## Results for films that contain silicon: mean nearest-neighbour distance and surface energy

The mean nearest-neighbour distance and surface energy shown here for 12 films that contain silicon come from PBEsol calculations run in GPAW 26.7.0.

```
crystal,crystal structure,film,mean nearest-neighbour distance (Å),surface energy (J/m²)
WSi2(101),I4/mmm,11.9 Å,2.561,2.43
HfTiSi4(010),Amm2,5.4 Å,2.512,2.25
TiPdSi2(010),P2_1/m,7.0 Å,2.418,1.58
SiGeO4(100),Pmn2_1,4.2 Å,1.702,2.39
CoCuSi2(010),Pmc2_1,11.3 Å,2.293,1.88
BaSi2(10-11),CdI2 type,11.6 Å,2.691,0.57
TiVSi4(010),Amm2,5.2 Å,2.470,2.13
NiPdSiGe(010),P2_1/m,3.4 Å,2.231,1.57
ZrTiSi2(010),P2_1/m,3.7 Å,2.521,2.09
Si2Ge2SnC(100),I-4m2,3.7 Å,2.159,0.64
TiSi2(100),Fddd,3.6 Å,2.454,2.18
LuOs2Si2(100),I4/mmm,6.2 Å,2.493,2.66
```

There is no clear link between mean nearest-neighbour distance and surface energy among these crystals. The largest mean nearest-neighbour distance in the table belongs to BaSi2(10-11) (2.691 Å), the smallest to SiGeO4(100) (1.702 Å).